For 10 point defects in crystals that contain oxygen, the maximum gap near the Fermi level and change in volume per atom were calculated with PBEsol in SIESTA 5.4.2 and are given in the table.

| crystal | crystal structure | defect | max. gap near the Fermi level (eV) | change in volume (%) |
|---|---|---|---|---|
| W3MoO12 | Pmm2 | V-doped, cell of 32 atoms | 0.284 | -0.7 |
| KNbO3 | R3m | 25% W | 1.372 | -2.1 |
| TiSiO4 | Cmmm | 12.5% Al | 1.076 | 0.8 |
| ZrSnO4 | Cmmm | Sb-doped, cell of 24 atoms | 1.020 | 1.2 |
| MgO | rock salt | 3.7% Bi | 3.392 | 5.0 |
| LuVO4 | I4_1/a | 3.12% Se | 1.147 | 3.1 |
| BiSbO4 | Cmmm | N-doped, cell of 24 atoms | 0.317 | -0.5 |
| Ba3Zr2O7 | I4/mmm | 14.3% Cl | 2.870 | 8.6 |
| Ta2O5 | Pmmn | 25% Sb | 0.699 | 1.2 |
| BaZrO3 | I4/mcm | 16.7% Cl | 2.666 | 10.1 |

The change in volume per atom ranges from -2.1 % for KNbO3 with 25% W to 10.1 % for BaZrO3 with 16.7% Cl. Where the change in volume per atom is larger, the maximum gap near the Fermi level is usually larger too.

An exception is Ta2O5 with 25% Sb: its change in volume per atom is larger than that of KNbO3 with 25% W (1.2 % against -2.1 %), yet its maximum gap near the Fermi level is smaller (0.699 eV against 1.372 eV). The 3 crystals that contain zirconium have a mean change in volume per atom of 6.6 %, the others one of 1.0 %.